### C/a ratio and shortest interatomic distance in crystals of two elements

Listed here are 18 crystals of two elements with their c/a ratio and shortest interatomic distance, as calculated with PBE in the unnamed code. Unlike the other columns, the mean atomic mass comes from the formula and not from any calculation.

```
crystal	mean atomic mass (u)	c/a	shortest distance (Å)
TaAs (I4_1md)	128	3.388	2.622
ZnO (wurtzite)	41	1.614	1.999
BeBr2 (P4_2/mnm)	56	0.457	2.287
ZnF2 (rutile)	34	0.661	2.067
SbAs (NiAs type)	98	1.847	2.939
MgO (P4_2/mnm)	20	0.592	1.971
Si3N4 (P6_3/m)	20	0.382	1.743
VH2 (anatase)	18	2.200	1.765
IrO2 (rutile)	75	0.702	1.976
VO2 (rutile)	28	0.619	1.922
Ge3N4 (P6_3/m)	39	0.383	1.852
WSi2 (I4/mmm)	80	2.436	2.605
Fe2O3 (corundum)	32	2.789	1.895
SiO2 (rutile)	20	0.635	1.774
SnO2 (rutile)	50	0.671	2.089
MoSi2 (I4/mmm)	51	2.447	2.596
CuAu (P4/mmm)	130	1.254	2.727
NbSi2 (P6_222)	50	1.376	2.575
```

- A larger shortest interatomic distance mostly goes with a higher mean atomic mass in this table.
- The mean atomic mass of NbSi2 is lower than that of IrO2 (50 u against 75 u), even though NbSi2 has the larger shortest interatomic distance (2.575 Å against 1.976 Å).
- I compared the 7 crystals that contain oxygen with the remainder. Their mean shortest interatomic distance is 1.947 Å, that of the others 2.343 Å.
- The shortest interatomic distance ranges from 1.743 Å for Si3N4 to 2.939 Å for SbAs.
- Compare MgO and IrO2: similar shortest interatomic distance, 1.971 Å and 1.976 Å, but distinctly different mean atomic mass, 20 u and 75 u.